SIESTA was used with LDA to calculate the band gaps of 10 crystals of space group P-4m2. The table gives the results. All structures had first been relaxed with r2SCAN. Unlike the other columns, the mean atomic mass is fixed by the formula. It was not calculated.

| crystal | band gap (eV) | mean atomic mass (u) |
|---|---|---|
| Ga3InP4 | 1.26 | 56.0 |
| HfGeO4 | 1.06 | 52.5 |
| CsTl3Sn2Cl12 | 2.20 | 78.3 |
| ZrGeO4 | 0.96 | 38.0 |
| In3AgAs2Te2 | 0.00 | 107.2 |
| Al3InP4 | 1.42 | 40.0 |
| InB3P4 | 0.00 | 33.9 |
| ZrHfO4 | 4.15 | 55.6 |
| TiGeO4 | 1.93 | 30.7 |
| In2O3 | 0.00 | 55.5 |

- Consider TiGeO4 1.93 eV, ZrGeO4 0.96 eV, HfGeO4 1.06 eV. Only one element changes, moving down a group. The band gap rises at some steps and falls at others.
- Here the mean atomic mass does not follow the band gap in any clear pattern.
- The crystals that contain indium number 5. They have a mean band gap of 0.54 eV. For the rest it is 2.06 eV.